Using the unnamed code at the r2SCAN+SOC level, we obtain the density of states near the Fermi level, density and mean nearest-neighbour distance of 10 crystals of three elements, listed in the table.

| crystal | structure | DOS within 0.2 eV of the Fermi level (states/eV per atom) | density (g/cm³) | mean nearest-neighbour distance (Å) |
|---|---|---|---|---|
| CoPtO2 | R-3m | 0.113 | 11.60 | 1.9211 |
| Nb6CN2 | P-31m | 0.337 | 8.07 | 2.1696 |
| TaMo3N4 | P-6m2 | 0.321 | 10.69 | 2.1705 |
| TaNbC2 | P4/mmm | 0.325 | 11.07 | 2.2352 |
| ZrHfC2 | R-3m | 0.126 | 9.56 | 2.3308 |
| WSiAs | P4/nmm | 0.486 | 10.30 | 2.5653 |
| ThTc2Si2 | I4/mmm | 0.862 | 9.06 | 2.5828 |
| BaGa3Cu | I4mm | 0.390 | 6.40 | 2.7211 |
| LaTiAl4 | P6/mmm | 0.571 | 4.05 | 2.7588 |
| MgAgSn | half-Heusler | 0.346 | 6.13 | 2.8043 |

The density and the mean nearest-neighbour distance tend to run in opposite directions: where the density is higher, the mean nearest-neighbour distance is usually smaller. WSiAs departs from this tendency. Its density is higher than that of Nb6CN2 (10.30 g/cm³ against 8.07 g/cm³), but its mean nearest-neighbour distance is larger (2.5653 Å against 2.1696 Å).